# Table: substitution energy, density of states near the Fermi level and change in volume per atom for antimony-doped crystals

The following table gives the substitution energy, density of states near the Fermi level and change in volume per atom of 12 antimony-doped crystals. Every value in it was calculated with rev-vdW-DF2 in VASP.

| crystal | crystal structure | defect | substitution energy (eV) | DOS within 0.4 eV of the Fermi level (states/eV per atom) | change in volume (%) |
|---|---|---|---|---|---|
| SnO | P4/nmm | Sb-doped, cell of 32 atoms | 1.116 | 0.08 | -2.510 |
| Pt4Se5S3 | P3m1 | Sb-doped, cell of 36 atoms | 0.747 | 0.23 | 2.311 |
| TaMoSe4 | P-6m2 | Sb-doped, cell of 24 atoms | 3.706 | 0.26 | 3.039 |
| TaSnSeS3 | Pm | Sb-doped, cell of 24 atoms | 0.279 | 0.28 | 0.253 |
| TaMoSeS3 | P3m1 | Sb-doped, cell of 24 atoms | 2.489 | 0.34 | 1.896 |
| GaIn2SeS3 | P3m1 | Sb-doped, cell of 28 atoms | 1.048 | 0.36 | 0.946 |
| VMoS4 | P-6m2 | Sb-doped, cell of 24 atoms | 4.455 | 0.38 | 4.330 |
| ZrTaTe4 | P-3m1 | Sb-doped, cell of 24 atoms | 1.083 | 0.40 | 4.548 |
| TiPbSe2S2 | P3m1 | Sb-doped, cell of 24 atoms | -0.652 | 0.41 | -0.113 |
| SnTeS | P3m1 | Sb-doped, cell of 24 atoms | -0.163 | 0.51 | 1.766 |
| TaWSeS3 | P3m1 | Sb-doped, cell of 24 atoms | 2.119 | 0.55 | 0.960 |
| TiTeSe | P-6m2 | Sb-doped, cell of 24 atoms | 0.992 | 0.73 | -1.352 |

If we sort the table by density of states near the Fermi level, Sb-doped SnO comes at one end with 0.08 states/eV per atom and Sb-doped TiTeSe at the other with 0.73 states/eV per atom. Knowing the substitution energy of a crystal in this table tells us little about its density of states near the Fermi level. Splitting the table into the 3 crystals that contain tellurium and the rest, I find mean values of density of states near the Fermi level of 0.55 states/eV per atom and 0.32 states/eV per atom. The defects are neutral, and their energies are for atoms exchanged with the pure elements.